For 14 crystals of space group Cmcm, the table reports the Debye temperature and mean nearest-neighbour distance. These are calculated values: the unnamed code was used with PBEsol throughout.

```
crystal,elastic Debye temperature (K),mean nearest-neighbour distance (Å)
TiAl2O5,791.52,1.853
CaRuO3,579.70,2.044
BaZnO2,365.29,2.162
Hf3AlN,387.31,2.350
Ni2W,404.19,2.513
V3Mo,349.69,2.545
ThAl4Co,413.62,2.565
Al2Ru,541.53,2.568
ZrTiGe,404.46,2.656
Nb3Mo,278.40,2.775
ThAl2Pt,255.23,2.775
ThAl,227.37,2.881
ThIr,149.29,2.886
ThAu,153.87,2.975
```

In most cases, a crystal whose mean nearest-neighbour distance is larger has a Debye temperature that is lower, although there are exceptions. Not every pair follows the trend. Al2Ru, whose mean nearest-neighbour distance is larger than that of BaZnO2 (2.568 Å versus 2.162 Å), has a Debye temperature of 541.53 K, which is higher than the 365.29 K found for BaZnO2. The largest mean nearest-neighbour distance in the table belongs to ThAu, at 2.975 Å. The smallest belongs to TiAl2O5, at 1.853 Å.